## Crystals of space group Pm that contain sulfur: band gaps

The values in the table are not measured but calculated: band gaps for 10 crystals of space group Pm that contain sulfur, obtained with PBE0@PBE in GPAW 26.7.0. The crystal structures used here had been relaxed beforehand with r2SCAN. Unlike the other columns, the mean atomic mass comes straight from the formula and not from the calculations.

```
crystal       mean atomic mass (u)  band gap (eV)
K2Y2S3O                       46.0            4.2
Rb2Y2S3O                      57.6            4.1
Li4Cd2GeSnS8                  43.8            3.9
Cs2Y2S3O                      69.5            3.7
Mg4TeS3                       40.1            3.6
MgZn3Se3S                     61.2            3.4
Y2Tl2S3O                      87.3            2.7
Zn3Cd3Te4SeS                  96.2            1.8
Zn3Cd3Te4S2                   92.3            1.7
Cd4Te2SeS                    102.0            1.5
```

Here the band gap and the mean atomic mass tend to move in opposite directions. Not every pair follows this. Although Rb2Y2S3O has a larger band gap than Mg4TeS3 (4.1 eV against 3.6 eV), its mean atomic mass is higher (57.6 u against 40.1 u). Consider K2Y2S3O 4.2 eV, Rb2Y2S3O 4.1 eV, Cs2Y2S3O 3.7 eV. Here a single element moves down its group, and the band gap becomes smaller at each step. A mean band gap of 2.1 eV is found for the 4 crystals that contain tellurium, and one of 3.7 eV for the rest. Looking down the band gap column, the largest value belongs to K2Y2S3O (4.2 eV) and the smallest to Cd4Te2SeS (1.5 eV). It is worth remembering that calculations like these do not show which of the crystals can be made. Some exist only on paper.